# Bulk modulus, lattice parameter a and transverse speed of sound of crystals with the rock-salt structure

Table below has 6 crystals with the rock-salt structure. Columns: bulk modulus, lattice parameter a and transverse speed of sound. All values calculated with PBE+rVV10L in VASP 6.6.1.

```json
[
  {"crystal": "SnSb", "bulk modulus (GPa)": 55.47, "a (Å)": 6.1536, "transverse speed of sound (km/s)": 2.0},
  {"crystal": "InAs", "bulk modulus (GPa)": 65.50, "a (Å)": 5.7210, "transverse speed of sound (km/s)": 2.0},
  {"crystal": "InN", "bulk modulus (GPa)": 165.74, "a (Å)": 4.6918, "transverse speed of sound (km/s)": 3.4},
  {"crystal": "TiN", "bulk modulus (GPa)": 286.91, "a (Å)": 4.2391, "transverse speed of sound (km/s)": 5.9},
  {"crystal": "ScN", "bulk modulus (GPa)": 204.21, "a (Å)": 4.5062, "transverse speed of sound (km/s)": 6.1},
  {"crystal": "AlN", "bulk modulus (GPa)": 254.94, "a (Å)": 4.0634, "transverse speed of sound (km/s)": 7.4}
]
```

As lattice parameter a goes up, transverse speed of sound mostly goes down. A few rows do not fit. One case that does not fit: ScN against TiN. The lattice parameter a of ScN is larger (4.5062 Å against 4.2391 Å). Its transverse speed of sound is higher (6.1 km/s against 5.9 km/s).